### Calculated lattice parameter a and effective electron mass of crystals of space group P4/nmm that contain sulfur

For 11 crystals of space group P4/nmm that contain sulfur, the lattice parameter a and effective electron mass were calculated with r2SCAN, using VASP 6.6.1, and are listed below.

```
crystal  a (Å)  electron mass (mₑ)
LaCuSO    3.98                0.61
ZrSO      3.60                0.43
SrAgSF    4.07                0.38
CsRbS     5.27                0.37
RbLiS     4.41                0.35
SrAgSBr   5.07                0.35
RbKS      4.98                0.33
SrAgSCl   4.44                0.32
SrAgHS    4.07                0.30
Pb2SeS    4.30                0.16
Ge2SeS    3.94                0.15
```

The effective electron mass is largest for LaCuSO, at 0.61 mₑ, and smallest for Ge2SeS, at 0.15 mₑ. Within this table, knowing the lattice parameter a of a crystal does not indicate its effective electron mass. In SrAgSF 0.38 mₑ, SrAgSCl 0.32 mₑ, SrAgSBr 0.35 mₑ, only one element changes, down its group, and the effective electron mass changes direction along the way.